### Surface energy, work function and density of states near the Fermi level of films that contain nickel

The table holds calculated surface energy, work function and density of states near the Fermi level for 10 films that contain nickel. The method was PBEsol, and the program was Quantum ESPRESSO 7.5.

| crystal | crystal structure | film | surface energy (J/m²) | work function (eV) | DOS within 0.2 eV of the Fermi level (states/eV per atom) |
|---|---|---|---|---|---|
| NiPdSi(11-20) | P3m1 | 4.0 Å | 1.671 | 4.69 | 0.85 |
| Al3Ni(11-20) | R-3m | 7.0 Å | 1.450 | 4.27 | 0.51 |
| NiSi2(111) | fluorite | 9.4 Å | 1.205 | 4.53 | 0.32 |
| In2Ni3Sb2(001) | C2/m | 9.9 Å | 0.792 | 3.95 | 0.45 |
| CoNiW2(110) | Pmmm | 6.4 Å | 2.983 | 5.20 | 1.10 |
| MnNiSb(110) | half-Heusler | 8.2 Å | 1.435 | 4.43 | 0.37 |
| Al5CoNi4(110) | P4/mmm | 8.0 Å | 1.908 | 4.81 | 0.55 |
| Ni2Mo(110) | Immm | 4.2 Å | 2.487 | 4.92 | 0.98 |
| CoNi(001) | Pmmn | 4.3 Å | 3.489 | 4.29 | 1.57 |
| TiAl2CoNi2(010) | Amm2 | 4.1 Å | 1.982 | 4.73 | 0.77 |

There is a trend. A higher surface energy tends to go with a higher density of states near the Fermi level. The trend has exceptions. One is NiSi2(111). Its surface energy is 1.205 J/m², above the 0.792 J/m² of In2Ni3Sb2(001). But its density of states near the Fermi level, 0.32 states/eV per atom, is lower than the 0.45 states/eV per atom of In2Ni3Sb2(001). Take the 4 crystals that contain cobalt. Their surface energy is 2.591 J/m² on average. The remaining crystals average 1.507 J/m².